Calculated mean nearest-neighbour distance and band gap for films with (11-20) faces that contain nitrogen

Each row gives one of 14 films with (11-20) faces that contain nitrogen, with the mean nearest-neighbour distance and band gap calculated with PBE in VASP.

| crystal | crystal structure | film | mean nearest-neighbour distance (Å) | band gap (eV) |
|---|---|---|---|---|
| AlBN2(11-20) | P3m1 | 5.7 Å | 1.5505 | 2.35 |
| AlGaB2N4(11-20) | P3m1 | 4.3 Å | 1.5847 | 1.52 |
| Al3In2N5(11-20) | – | 8 Å, In at the surface | 1.9400 | 0.91 |
| ScGaN2(11-20) | P3m1 | 6.8 Å | 1.9452 | 1.92 |
| NbVN2(11-20) | P-6m2 | 7.2 Å | 2.0318 | 0.00 |
| MgSnN2(11-20) | P3m1 | 8.6 Å | 2.0335 | 0.20 |
| HfTiN2(11-20) | P-6m2 | 6.1 Å | 2.0450 | 0.00 |
| HfTaN2(11-20) | P-6m2 | 4.6 Å | 2.0464 | 0.00 |
| TiNbN2(11-20) | P-6m2 | 8.8 Å | 2.0893 | 0.00 |
| Li4IN(11-20) | R-3m | 7.7 Å | 2.0968 | 1.69 |
| TaN(11-20) | WC type | 5.9 Å | 2.1190 | 0.00 |
| Nb2InN3(11-20) | – | 9 Å, In at the surface | 2.1443 | 0.00 |
| ZrHfN2(11-20) | P-6m2 | 9.5 Å | 2.1846 | 0.00 |
| In4Sb2PN(11-20) | – | 8 Å, N at the surface | 2.4276 | 0.00 |

The largest mean nearest-neighbour distance is found for In4Sb2PN(11-20) and the smallest for AlBN2(11-20), with 2.4276 Å and 1.5505 Å. As a rule, the mean nearest-neighbour distance is smaller where the band gap is larger, with some exceptions. Li4IN(11-20) runs against this: its band gap is larger than that of NbVN2(11-20) (1.69 eV against 0.00 eV), yet its mean nearest-neighbour distance is larger (2.0968 Å against 2.0318 Å).